Below you will find 12 crystals of space group C2 with their volume per atom and band gap, all of them computed with PBE in VASP.

| crystal | volume per atom (Å³) | band gap (eV) |
|---|---|---|
| Hf2NbAl3C6 | 11.1 | 0.0 |
| Ga2AsP | 22.2 | 0.8 |
| HfSi2SnO8 | 20.8 | 3.4 |
| Ge2CO6 | 11.6 | 3.5 |
| SiGe3S8 | 24.6 | 1.6 |
| Na4ZrCO6 | 14.7 | 3.5 |
| CdGe2SnO7 | 13.4 | 1.7 |
| Hf2Nb4B3C2 | 13.3 | 0.0 |
| Al2Ga2P3N | 17.9 | 1.0 |
| Bi2AsPO8 | 14.9 | 3.4 |
| Hg5Te3Se2 | 34.3 | 0.0 |
| Ag4AuBi | 20.0 | 0.0 |

I don't see a clear connection between the band gap and the volume per atom in these results. Of all the crystals here, Hg5Te3Se2 has the largest volume per atom (34.3 Å³), while Hf2NbAl3C6 has the smallest (11.1 Å³). If you separate the 4 crystals that contain carbon from the others, the mean volume per atom comes to 12.7 Å³ for them and 21.0 Å³ for the rest.